Calculated surface energy, mean nearest-neighbour distance and net spin moment per atom of films with (110) faces

The surface energy, mean nearest-neighbour distance and net spin moment per atom given below for 9 films with (110) faces were obtained from PBE calculations performed with Quantum ESPRESSO.

\begin{tabular}{lrrrrr}
\hline
crystal & crystal structure & film & surface energy (J/m²) & mean nearest-neighbour distance (Å) & net moment per atom (μB) \\
\hline
Mn2NiAg(110) & P4/mmm & 6.1 Å & 1.33 & 2.554 & 2.18 \\
MnAlCoCu(110) & P4mm & 8.3 Å & 1.60 & 2.474 & 1.14 \\
Fe2CoPd(110) & P4/mmm & 5.8 Å & 1.97 & 2.468 & 2.01 \\
Cr3Se4(110) & C2/m & 7.0 Å & 0.55 & 2.462 & 1.43 \\
MnNi2Ge(110) & Heusler & 6.2 Å & 1.31 & 2.461 & 1.10 \\
MnNiAs(110) & half-Heusler & 8.0 Å & 1.28 & 2.397 & 1.33 \\
MnCoSb(110) & half-Heusler & 4.1 Å & 1.31 & 2.350 & 1.01 \\
Cs2TlFeF6(110) & Fm-3m & 6.6 Å & 0.16 & 2.223 & 0.50 \\
Rb2KCrF6(110) & Fm-3m & 6.3 Å & 0.30 & 2.168 & 0.30 \\
\hline
\end{tabular}

Across the table, the net spin moment per atom is largest for Mn2NiAg(110) (2.18 μB) and smallest for Rb2KCrF6(110) (0.30 μB). In most cases, a crystal whose mean nearest-neighbour distance is larger also has a net spin moment per atom that is larger. MnAlCoCu(110) and Cr3Se4(110) depart from this trend: MnAlCoCu(110) has the larger mean nearest-neighbour distance (2.474 Å against 2.462 Å), yet its net spin moment per atom is smaller (1.14 μB against 1.43 μB). MnAlCoCu(110) and Fe2CoPd(110) have almost the same mean nearest-neighbour distance (2.474 Å and 2.468 Å) but clearly different values of net spin moment per atom (1.14 μB and 2.01 μB).